For 10 point defects in crystals that contain magnesium, the maximum gap near the Fermi level and distance to the site's neighbours were calculated with HSE06, using the unnamed plane-wave code, and the results are collected in the following table.

```
crystal	crystal structure	defect	max. gap near the Fermi level (eV)	mean distance to neighbours (Å)
BaMgF4	Cmc2_1	Cu-doped, cell of 24 atoms	4.89	2.0431
MgMoO4	C2/m	Se-doped, cell of 48 atoms	4.19	2.2882
MgSe	wurtzite	I-doped, cell of 72 atoms	3.47	2.9520
MgPSe3	–	25% Si, sheet	3.05	2.2404
MgSiO3	Pnma	As-doped, cell of 40 atoms	2.11	2.2936
Ba2MgP2	Ibam	S-doped, cell of 30 atoms	1.28	2.6192
Mg2C	antifluorite	2.5% Se	1.20	2.3485
MgCd2Hg2Te5	I-4m2	Sb-doped, cell of 30 atoms	0.80	2.7449
MgHg3Te4	I-42m	P-doped, cell of 32 atoms	0.78	2.4897
Mg3Pb4Se4S3	R3m	8.33% Sn	0.71	2.9931
```

As the maximum gap near the Fermi level increases, the distance to the site's neighbours mostly decreases. I-doped MgSe and Mg2C with 2.5% Se form an exception: with maximum gap near the Fermi level values of 3.47 eV and 1.20 eV, the distance to the site's neighbours of I-doped MgSe (2.9520 Å) is larger than that of Mg2C with 2.5% Se (2.3485 Å). The 3 crystals that contain selenium have a mean distance to the site's neighbours of 2.7285 Å, while the others have one of 2.4039 Å.